Effective hole mass, effective electron mass and band gap, calculated with PW91 in SIESTA 5.4.2, for 16 crystals that contain gallium. Values are below. Relaxation was done separately, with PBE. Not computed: mean atomic mass. It is fixed by the formula.

```json
[
  {"crystal": "Ga4As3P (R3m)", "hole mass (mₑ)": 0.08, "electron mass (mₑ)": 0.03, "band gap (eV)": 0.5, "mean atomic mass (u)": 66.8},
  {"crystal": "AlGa2As3 (Cm)", "hole mass (mₑ)": 0.10, "electron mass (mₑ)": 0.04, "band gap (eV)": 0.6, "mean atomic mass (u)": 65.2},
  {"crystal": "Al3Ga2Sb3As2 (Cm)", "hole mass (mₑ)": 0.29, "electron mass (mₑ)": 0.05, "band gap (eV)": 0.4, "mean atomic mass (u)": 73.6},
  {"crystal": "Ga5As2P3 (R3m)", "hole mass (mₑ)": 0.14, "electron mass (mₑ)": 0.07, "band gap (eV)": 0.9, "mean atomic mass (u)": 59.1},
  {"crystal": "Ga6P5N (C222)", "hole mass (mₑ)": 0.19, "electron mass (mₑ)": 0.10, "band gap (eV)": 0.8, "mean atomic mass (u)": 48.9},
  {"crystal": "AlGa5In2N8 (P3m1)", "hole mass (mₑ)": 0.54, "electron mass (mₑ)": 0.12, "band gap (eV)": 0.6, "mean atomic mass (u)": 44.8},
  {"crystal": "ScGa3In2N6 (Cm)", "hole mass (mₑ)": 0.46, "electron mass (mₑ)": 0.14, "band gap (eV)": 1.0, "mean atomic mass (u)": 47.3},
  {"crystal": "ScAlGa2In2N6 (Cm)", "hole mass (mₑ)": 0.51, "electron mass (mₑ)": 0.17, "band gap (eV)": 1.3, "mean atomic mass (u)": 43.8},
  {"crystal": "ScAl2GaIn2N6 (Cm)", "hole mass (mₑ)": 0.98, "electron mass (mₑ)": 0.21, "band gap (eV)": 1.5, "mean atomic mass (u)": 40.2},
  {"crystal": "Al3GaInN5 (R3m)", "hole mass (mₑ)": 0.68, "electron mass (mₑ)": 0.23, "band gap (eV)": 1.3, "mean atomic mass (u)": 33.6},
  {"crystal": "AlGa3O6 (Cm)", "hole mass (mₑ)": 3.40, "electron mass (mₑ)": 0.26, "band gap (eV)": 2.4, "mean atomic mass (u)": 33.2},
  {"crystal": "Al5Ga2BN8 (P3m1)", "hole mass (mₑ)": 0.72, "electron mass (mₑ)": 0.32, "band gap (eV)": 3.0, "mean atomic mass (u)": 24.8},
  {"crystal": "LuGaO3 (I4/mcm)", "hole mass (mₑ)": 1.91, "electron mass (mₑ)": 0.34, "band gap (eV)": 3.6, "mean atomic mass (u)": 58.5},
  {"crystal": "AlGaBP3 (C222_1)", "hole mass (mₑ)": 0.32, "electron mass (mₑ)": 0.34, "band gap (eV)": 1.3, "mean atomic mass (u)": 33.4},
  {"crystal": "LaScGaN3 (P3m1)", "hole mass (mₑ)": 0.87, "electron mass (mₑ)": 0.42, "band gap (eV)": 0.7, "mean atomic mass (u)": 49.3},
  {"crystal": "Sc2AlGaS6 (R3)", "hole mass (mₑ)": 0.67, "electron mass (mₑ)": 0.69, "band gap (eV)": 1.0, "mean atomic mass (u)": 37.9}
]
```

Crystals with a larger effective hole mass mostly have a larger effective electron mass too. Not without exceptions. Not all pairs follow. For AlGa3O6, effective hole mass is 3.40 mₑ and effective electron mass is 0.26 mₑ. For Sc2AlGaS6, effective hole mass is 0.67 mₑ and effective electron mass is 0.69 mₑ. So the larger effective hole mass comes with the smaller effective electron mass here.

Effective hole mass is almost equal for Al3GaInN5 and Sc2AlGaS6, at 0.68 mₑ and 0.67 mₑ. But effective electron mass is 0.23 mₑ for Al3GaInN5 and 0.69 mₑ for Sc2AlGaS6. The 4 crystals that contain arsenic average 0.15 mₑ in effective hole mass. The others average 0.94 mₑ. AlGa3O6 has the largest effective hole mass in the table, 3.40 mₑ. Ga4As3P has the smallest, 0.08 mₑ.